The table below lists the minimum optical phonon frequency, shear modulus and Poisson's ratio of 17 crystals of three elements, all calculated with MACE-MPA-0 in MACE.

| crystal | structure | min. optical phonon at Γ (cm⁻¹) | shear modulus (GPa) | Poisson's ratio |
|---|---|---|---|---|
| Mn5CuSe6 | R-3 | 36.22 | 19 | 0.3464 |
| Ba3SnO | Pm-3m | 44.73 | 24 | 0.2508 |
| NbAlTe2 | P-3m1 | 89.05 | 25 | 0.1809 |
| NiPdGe | Pmn2_1 | 62.59 | 26 | 0.3991 |
| GeSnS2 | P4/mmm | −134.53 | 26 | 0.3269 |
| FeSiPb | Ima2 | 60.81 | 33 | 0.3342 |
| Ca3SbN | Pm-3m | 112.93 | 44 | 0.2014 |
| ZrSnTe | P4/nmm | 78.08 | 49 | 0.2643 |
| VAlCo2 | Heusler | 195.25 | 50 | 0.3845 |
| Al2CoNi3 | P4mm | 121.77 | 59 | 0.3319 |
| Al2Ni3Cu | P-6m2 | −74.87 | 63 | 0.3249 |
| TaCrH | Amm2 | 171.01 | 81 | 0.3214 |
| NbAlC2 | R-3m | 137.93 | 93 | 0.3346 |
| MnRuP2 | Pmn2_1 | 110.98 | 104 | 0.2678 |
| Ta2Co5Ir | Amm2 | 84.30 | 105 | 0.3209 |
| MnBC | P-6m2 | 161.34 | 120 | 0.2820 |
| TaV4C5 | I4/mmm | 106.17 | 194 | 0.2494 |

Of all crystals in the table, NiPdGe has the highest Poisson's ratio (0.3991) and NbAlTe2 the lowest Poisson's ratio (0.1809). For these crystals, knowing the shear modulus tells you little about the Poisson's ratio. If we split the table, the 3 crystals that contain nickel average 0.3520 in Poisson's ratio, and the remaining ones 0.2904. If you see a negative frequency in the phonon table, that is an imaginary mode, and it means the structure is not stable in the form given here.